Calculated density and volume per atom for crystals that contain zinc

The values of density and volume per atom shown here for 17 crystals that contain zinc come from PET-OMat-S calculations carried out in UPET. The column for mean atomic mass is derived from the formula alone and is not a calculated result.

| crystal | density (g/cm³) | volume per atom (Å³) | mean atomic mass (u) |
|---|---|---|---|
| Zn2Pb4Te5Se (Pm) | 6.73 | 34.5 | 140 |
| Mg2Zn3Te5 (R3m) | 4.65 | 31.5 | 88 |
| Zn4CdTe5 (I-4m2) | 5.45 | 30.8 | 101 |
| Zn3Te2Se (P3m1) | 5.32 | 27.6 | 88 |
| ZnIn2SnP4 (Pmm2) | 4.48 | 24.9 | 67 |
| La2ZnPd2Sn (Pc) | 7.77 | 24.0 | 112 |
| Zn5TeSeS3 (R3m) | 4.62 | 22.6 | 63 |
| Zn4SeS3 (Pm) | 4.31 | 21.0 | 55 |
| Sc2ZnAl (Heusler) | 3.94 | 19.2 | 46 |
| Ta2ZnGe (Pmmm) | 12.60 | 16.5 | 125 |
| Hf2ZnIN3 (P4/mmm) | 9.23 | 15.2 | 84 |
| ZnPt (P2_13) | 14.40 | 15.0 | 130 |
| ZnPtF6 (R-3) | 5.87 | 13.2 | 47 |
| MgZnO2 (Pmc2_1) | 4.10 | 12.3 | 30 |
| ZnCo3C (Pm-3m) | 8.12 | 10.4 | 51 |
| MgZnAl3GaO8 (R3m) | 4.36 | 10.0 | 26 |
| MgZnSiGeO6 (R3) | 4.91 | 9.7 | 29 |

On the whole, crystals with a higher density also have a higher mean atomic mass, though the trend is not strict. One exception is ZnCo3C against Mg2Zn3Te5: ZnCo3C has the higher density (8.12 g/cm³ against 4.65 g/cm³), yet its mean atomic mass is lower, at 51 u compared with 88 u. Although the atoms of Mg2Zn3Te5 are heavier, it is the less dense of the two because they take up more room (31.5 Å³ per atom against 10.4 Å³ for ZnCo3C). Likewise, MgZnSiGeO6 and Zn4SeS3 do not follow the trend. The density of MgZnSiGeO6 is higher, at 4.91 g/cm³ against 4.31 g/cm³ for Zn4SeS3, yet the mean atomic mass of MgZnSiGeO6, 29 u, is lower than that of Zn4SeS3, 55 u. The lower density of Zn4SeS3 comes from the room its atoms take up. They occupy 21.0 Å³ each, compared with 9.7 Å³ in MgZnSiGeO6, which more than offsets their greater mass. Of all the entries, ZnPt comes out with the highest density (14.40 g/cm³) and Sc2ZnAl with the lowest density (3.94 g/cm³).